Computed formation energy and heat capacity at 300 K of crystals that contain copper

The table below lists the formation energy and heat capacity at 300 K of 8 crystals that contain copper. All values were calculated with PET-OMAD-S in UPET.

| crystal | structure | formation energy (eV/atom) | isobaric heat capacity at 300 K (J/(K·mol of atoms)) |
|---|---|---|---|
| CuGeP2 | I-42d | -0.05 | 22.18 |
| ZnCu2GeS4 | I-42m | -0.49 | 22.66 |
| CuInS2 | I-42d | -0.51 | 23.01 |
| ZnCu2SiSe4 | I-42m | -0.39 | 23.34 |
| Al2CuPt | P2/m | -0.50 | 23.37 |
| AlCu | Pmmn | -0.16 | 23.54 |
| YCu | CsCl type | -0.23 | 24.80 |
| K3Cu3P2 | R-3m | -0.30 | 24.89 |

Among the crystals in the table, K3Cu3P2 has the highest heat capacity at 300 K, at 24.89 J/(K·mol of atoms), and CuGeP2 has the lowest heat capacity at 300 K, at 22.18 J/(K·mol of atoms). The values given here reveal no systematic dependence of the heat capacity at 300 K on the formation energy.